**Volume per atom, density of states near the Fermi level and density for a set of crystals of space group Pm**

r2SCAN calculations in VASP 6.6.1 give the volume per atom, density of states near the Fermi level and density of the 17 crystals of space group Pm listed here. The mean atomic mass is not a calculated result but follows from the formula.

```
crystal,volume per atom (Å³),DOS within 0.2 eV of the Fermi level (states/eV per atom),density (g/cm³),mean atomic mass (u)
Nb3Ir3Si2GeSn,17.3,0.575,10.56,110
PdPt2IrSi4,14.8,0.224,11.25,100
Ni3Cu3Sn2,13.2,0.458,9.51,76
Al2Co3Ni2Cu3,11.7,0.668,7.64,54
Co3PdGe4,13.7,0.375,8.72,72
Ag2PdSn,17.7,0.358,10.33,110
Ti3MoSi4,14.5,0.527,5.03,44
Ni3CuAg2Sn2,14.7,0.466,9.75,87
Zn3Ag3Sn2,18.9,0.282,8.32,95
Cu2AgSn,15.8,0.233,9.30,88
Hf2Nb2CN3,11.4,0.251,10.88,75
ZrHf3Si2Ge2,17.6,0.252,9.75,104
Ge5Sn3,27.3,0.084,5.46,90
HfTiMo2N2,12.7,0.425,9.70,74
HfTiIr2Si4,14.7,0.492,10.18,90
TiPdPt2Si4,15.2,0.512,8.96,82
NiCu4AgBi2,16.5,0.372,10.53,105
```

The volume per atom is largest for Ge5Sn3 and smallest for Hf2Nb2CN3, at 27.3 Å³ and 11.4 Å³. The volume per atom mostly rises with the mean atomic mass: a higher mean atomic mass tends to mean a larger volume per atom. Compare NiCu4AgBi2 with Ge5Sn3: mean atomic mass 105 u against 90 u, volume per atom 16.5 Å³ against 27.3 Å³. The mean atomic mass of NiCu4AgBi2 is higher, and still its volume per atom is smaller. Averaged over the 4 crystals that contain germanium, the volume per atom is 19.0 Å³, against 14.8 Å³ for the others.